# Crystals of space group Ibam and their calculated lattice parameter b, mean nearest-neighbour distance and density

What you see in the table are the lattice parameter b, mean nearest-neighbour distance and density of 8 crystals of space group Ibam, calculated with PET-OMat-S+D3(BJ) using UPET.

| crystal | b (Å) | mean nearest-neighbour distance (Å) | density (g/cm³) |
|---|---|---|---|
| BeCl2 | 9.78 | 2.026 | 2.02 |
| BeBr2 | 10.40 | 2.189 | 3.55 |
| SiSe2 | 9.52 | 2.297 | 3.80 |
| Na2ZnSe2 | 11.57 | 2.636 | 3.91 |
| Na2MgSe2 | 11.29 | 2.673 | 3.11 |
| Na2CdSe2 | 11.29 | 2.747 | 4.16 |
| Na2CaSe2 | 10.61 | 2.800 | 2.82 |
| Cs2MnS2 | 13.82 | 2.864 | 3.96 |

The lattice parameter b spans from 9.52 Å for SiSe2 up to 13.82 Å for Cs2MnS2. If you sort by lattice parameter b, the mean nearest-neighbour distance tends to climb along with it. It is a tendency, not a strict rule. Not every pair fits. For Na2ZnSe2 the lattice parameter b is 11.57 Å and for Na2CaSe2 it is 10.61 Å, so Na2ZnSe2 is ahead there. Its mean nearest-neighbour distance, however, is smaller: 2.636 Å for Na2ZnSe2, 2.800 Å for Na2CaSe2.